Using SIESTA, the density of states near the Fermi level and work function of 9 films with (100) faces were calculated with WC. The results are tabulated below. The geometries used here were obtained from an earlier relaxation with PBE.

```
crystal        crystal structure    film  DOS within 0.2 eV of the Fermi level (states/eV per atom)  work function (eV)
CuSeS(100)                Pca2_1  12.0 Å                                                       0.56                 5.3
GeAs(100)                   I4mm   5.6 Å                                                       0.54                 4.8
TiVSi3Ge(100)                 C2   4.2 Å                                                       0.60                 4.4
MnGeSn(100)               P4/nmm   6.5 Å                                                       0.67                 4.4
LaRh2As2(100)             P4/nmm   4.3 Å                                                       0.90                 3.9
AlCu(100)                   C2/m  15.9 Å                                                       0.26                 3.9
TiMo5(100)                  P2/m   5.5 Å                                                       1.22                 3.4
NaYBi(100)                I4/mmm   9.0 Å                                                       0.81                 2.6
LaScSi(100)               I4/mmm   8.7 Å                                                       1.46                 2.1
```

Where the density of states near the Fermi level is higher, the work function is usually smaller. One exception is given by CuSeS(100) and AlCu(100), with values of density of states near the Fermi level of 0.56 states/eV per atom and 0.26 states/eV per atom and values of work function of 5.3 eV and 3.9 eV. Here the crystal with the higher density of states near the Fermi level, CuSeS(100), has the larger work function. The work function is largest for CuSeS(100) and smallest for LaScSi(100), with values of 5.3 eV and 2.1 eV respectively.